We calculate the effective electron mass, mean nearest-neighbour distance and density of 6 crystals that contain tin. We use PBEsol and run the calculations in SIESTA 5.4.2. The table below shows the results. The formula fixes the mean atomic mass. The calculations do not produce it.

| crystal | structure | electron mass (mₑ) | mean nearest-neighbour distance (Å) | mean atomic mass (u) | density (g/cm³) |
|---|---|---|---|---|---|
| Zn2SnO4 | Pbam | 0.165 | 1.96 | 44.8 | 6.38 |
| SnSiO4 | P6_3mc | 0.510 | 1.67 | 35.1 | 2.55 |
| Si2GeSnO8 | Imm2 | 0.297 | 1.81 | 31.3 | 5.47 |
| Si5SnN8 | Pm | 0.611 | 1.76 | 26.5 | 3.87 |
| Hf3SnO8 | P4/mmm | 0.341 | 2.19 | 65.2 | 10.01 |
| ZrHf2SnO8 | Pm | 0.442 | 2.06 | 57.9 | 8.59 |

Hf3SnO8 has the largest mean nearest-neighbour distance in the table, at 2.19 Å. SnSiO4 has the smallest, at 1.67 Å. The order by mean nearest-neighbour distance and the order by density match without exception.